**Crystals that contain gallium: transverse speed of sound, band gap, mean nearest-neighbour distance and shear modulus**

The transverse speed of sound, band gap, mean nearest-neighbour distance and shear modulus in this table came from r2SCAN+D3(BJ)-ATM calculations run in the unnamed code, one for each of the 11 crystals that contain gallium. Whether each of these crystals can be made was not something these calculations could answer, and some of them exist only on paper.

```
crystal      structure  transverse speed of sound (km/s)  band gap (eV)  mean nearest-neighbour distance (Å)  shear modulus (GPa)
GaIn3BiAs3        Amm2                               2.0           0.00                                2.623                   24
LaGaAu        P6_3/mmc                               2.0           0.00                                2.862                   39
GaIn3SbAs3        Amm2                               2.3           0.00                                2.602                   28
GaIn3As3P         Amm2                               2.5           0.39                                2.502                   34
Ga2SbAs           P3m1                               2.6           0.00                                2.505                   38
GaAlAs2          P-4m2                               3.2           1.50                                2.447                   47
GaIn2N3             Cm                               3.2           0.54                                2.030                   70
AlGaIn4N6           Cm                               3.3           0.82                                2.010                   72
AlGaAsP     I2_12_12_1                               3.6           1.79                                2.384                   51
Li3Al2GaO6        C2/m                               5.1           6.24                                1.956                  108
GaBPN             P3m1                               5.4           0.76                                1.774                  129
```

- On the whole, mean nearest-neighbour distance and transverse speed of sound pulled in opposite directions here. Where the mean nearest-neighbour distance was larger, the transverse speed of sound was mostly lower.
- Take Ga2SbAs and GaIn3As3P. Ga2SbAs had a larger mean nearest-neighbour distance (2.505 Å vs. 2.502 Å) but a higher transverse speed of sound (2.6 km/s vs. 2.5 km/s), which went against the trend.
- Among the 6 crystals that contain arsenic, the average transverse speed of sound was 2.7 km/s, against 3.8 km/s among all the others.